We used UPET with PET-OMat-S+D3(BJ) to calculate the mean nearest-neighbour distance, longitudinal speed of sound, transverse speed of sound and density of 7 crystals that contain zirconium, and the table summarizes what came out.

| crystal | structure | mean nearest-neighbour distance (Å) | longitudinal speed of sound (km/s) | transverse speed of sound (km/s) | density (g/cm³) |
|---|---|---|---|---|---|
| MgZrN2 | R-3m | 2.23 | 8.258 | 5.0 | 5.3 |
| Zr3Si3N8 | R3 | 1.81 | 7.269 | 4.0 | 4.8 |
| Zr2TiZn3N6 | P31m | 2.01 | 6.727 | 3.4 | 6.0 |
| ZrHfSi2S2 | Imma | 2.58 | 6.401 | 3.9 | 6.6 |
| Zr3Si3N8 | P-6 | 1.83 | 5.663 | 2.3 | 4.1 |
| ZrPtSi | half-Heusler | 2.63 | 5.139 | 2.6 | 9.4 |
| Cs4ZrHfIBr11 | Cm | 2.91 | 2.015 | 1.1 | 4.6 |

As a rule, though not in every case, the crystals with a higher transverse speed of sound are also those with a higher longitudinal speed of sound. ZrHfSi2S2 and Zr2TiZn3N6 run against this tendency. Although the transverse speed of sound of ZrHfSi2S2 is higher, 3.9 km/s as against 3.4 km/s, its longitudinal speed of sound (6.401 km/s) is lower than that of Zr2TiZn3N6 (6.727 km/s). Taken as a group, the 4 crystals that contain nitrogen average 3.7 km/s in transverse speed of sound, against 2.5 km/s for all other entries. MgZrN2 stands out with the highest transverse speed of sound, 5.0 km/s, whereas the lowest value, 1.1 km/s, is found for Cs4ZrHfIBr11.